Calculated values of the shear modulus, elastic constant C12, elastic constant C44 and transverse speed of sound are given below for 11 crystals that contain germanium. They were obtained with PET-OMat-S, using UPET 0.3.1.

| crystal | structure | shear modulus (GPa) | C12 (GPa) | C44 (GPa) | transverse speed of sound (km/s) |
|---|---|---|---|---|---|
| NaZnGe | P4/nmm | 19.9 | 9 | 19.8 | 2.171 |
| Fe6RuGe | P4/mmm | 70.4 | 23 | 112.3 | 2.831 |
| Ge2TeSe | R-3m | 31.8 | 24 | 49.2 | 2.329 |
| YAl2SiGe | P-3m1 | 40.4 | 43 | 52.9 | 3.208 |
| LaCdGe | P-6m2 | 36.7 | 49 | 41.0 | 2.313 |
| Si7Ge | P-43m | 58.8 | 54 | 71.0 | 4.673 |
| LaInGe | P-6m2 | 22.6 | 61 | 38.4 | 1.828 |
| CoSiGe | half-Heusler | 53.8 | 115 | 59.0 | 2.916 |
| GaNi4Ge3 | Im-3m | 11.5 | 123 | 11.9 | 1.169 |
| Hf5GeN8 | R-3m | 70.2 | 156 | 42.5 | 2.662 |
| Ni7Si2Ge2 | P3m1 | 41.2 | 183 | 22.8 | 2.315 |

Of all entries, the elastic constant C44 of Fe6RuGe is the highest, with 112.3 GPa. The elastic constant C44 of GaNi4Ge3 is the lowest, with 11.9 GPa. The transverse speed of sound and the elastic constant C44 are broadly related in the same sense, a higher transverse speed of sound usually going with a higher elastic constant C44. An exception is provided by YAl2SiGe and Fe6RuGe. The transverse speed of sound is higher for YAl2SiGe, at 3.208 km/s compared with 2.831 km/s, yet the elastic constant C44 of YAl2SiGe is lower, at 52.9 GPa compared with 112.3 GPa.